The following table contains calculated formation energy and maximum zone-centre phonon frequency without LO shift for 10 crystals that contain cobalt. The calculations were done with AM05 in SIESTA.

```
crystal     structure  formation energy (eV/atom)  max. phonon at Γ, no LO shift (cm⁻¹)
CoBi        NiAs type                        0.34                                 239.3
CoMo        CsCl type                        0.29                                 131.7
NbAlCo2        P4/mmm                       -0.38                                 354.6
TaAlCo2        P4/mmm                       -0.42                                 357.5
CoSi        CsCl type                       -0.57                                 299.0
VCoSi    half-Heusler                       -0.60                                 382.1
Al2CoNi       Heusler                       -0.62                                 366.8
AlCo        CsCl type                       -0.63                                 350.1
CoAsO3           P4mm                       -0.72                                 683.8
CoSbO3           P4mm                       -0.95                                 623.0
```

- As a rule, though with some exceptions, I find a lower maximum zone-centre phonon frequency without LO shift for crystals whose formation energy is higher.
- The tendency does not hold for NbAlCo2 and CoSi. The formation energy of NbAlCo2 is higher (-0.38 eV/atom, against -0.57 eV/atom for CoSi). Its maximum zone-centre phonon frequency without LO shift is higher (354.6 cm⁻¹, against 299.0 cm⁻¹).
- The maximum zone-centre phonon frequency without LO shift ranges from 131.7 cm⁻¹ for CoMo to 683.8 cm⁻¹ for CoAsO3.